Listed here are 8 point defects in crystals that contain tantalum together with their maximum shift of a host atom and defect formation energy, each obtained from an r2SCAN calculation in GPAW.

| crystal | crystal structure | defect | max. shift of a host atom (Å) | defect formation energy (eV) |
|---|---|---|---|---|
| TaNbP2 | Cm | Ta interstitial, cell of 25 atoms | 1.508 | 6.65 |
| Ta2O5 | Pbam | O vacancy (site 3 of 3), cell of 27 atoms | 0.436 | 6.52 |
| Ta2VC3 | P-3m1 | Ta vacancy, cell of 23 atoms | 0.153 | 4.05 |
| TaB2 | P6/mmm | H interstitial, cell of 25 atoms | 0.081 | 2.73 |
| Ta3Al5 | P4/mmm | Ta vacancy (site 1 of 3), cell of 31 atoms | 0.074 | 2.23 |
| TiTaSi4 | P2_1/m | Ti vacancy, cell of 23 atoms | 0.141 | 1.97 |
| HfTa3C4 | Pm-3m | C vacancy (next to 2 Hf and 4 Ta), cell of 31 atoms | 0.129 | 0.97 |
| Ta2WMoP4 | Cm | Mo-on-Ta antisite (site 1 of 2), cell of 24 atoms | 0.027 | 0.66 |

At 1.508 Å, the maximum shift of a host atom of the Ta interstitial in TaNbP2 is the largest listed here. The smallest value, 0.027 Å, is that of the Mo-on-Ta antisite in Ta2WMoP4. Taken as a whole, the table shows a tendency for the maximum shift of a host atom to be larger in crystals whose defect formation energy is higher. For the H interstitial in TaB2 (defect formation energy 2.73 eV, maximum shift of a host atom 0.081 Å) and the Ti vacancy in TiTaSi4 (defect formation energy 1.97 eV, maximum shift of a host atom 0.141 Å), the tendency fails: the higher defect formation energy belongs to the H interstitial in TaB2, yet its maximum shift of a host atom is smaller. The Ta interstitial in TaNbP2 and the O vacancy in Ta2O5 have nearly the same defect formation energy, 6.65 eV and 6.52 eV, but clearly different maximum shifts of a host atom, 1.508 Å and 0.436 Å.

Each defect is taken as neutral, and its energy is computed for atoms exchanged with the pure elements.